Here we list 9 crystals of four elements together with their band gap, maximum zone-centre phonon frequency without LO shift and volume per atom. The values are results of PBEsol calculations that we run in GPAW.

| crystal | band gap (eV) | max. phonon at Γ, no LO shift (cm⁻¹) | volume per atom (Å³) |
|---|---|---|---|
| YScAlN3 (P3m1) | 0.252 | 659.92 | 11.22 |
| LuYZnOs (F-43m) | 0.000 | 185.73 | 19.39 |
| GaCoAgAu (P4mm) | 0.000 | 229.18 | 14.53 |
| Cd2HgTe2S (P3m1) | 0.000 | 245.34 | 30.89 |
| AlTlCO (P6_3mc) | 0.000 | 710.88 | 13.30 |
| Al2Ga2InAs5 (R3m) | 0.221 | 365.53 | 23.97 |
| CdSnPbTe3 (P3m1) | 0.000 | 130.14 | 30.22 |
| GaInSbP (Pmm2) | 0.000 | 305.11 | 26.88 |
| Ca2TaBiO6 (Fm-3m) | 1.707 | 855.17 | 15.02 |

In most cases, a higher maximum zone-centre phonon frequency without LO shift goes together with a larger band gap. One departure is seen for AlTlCO, whose maximum zone-centre phonon frequency without LO shift of 710.88 cm⁻¹ is higher than the 365.53 cm⁻¹ of Al2Ga2InAs5, while its band gap of 0.000 eV is smaller than the 0.221 eV of Al2Ga2InAs5.

Band gaps calculated with PBEsol are usually smaller than measured ones.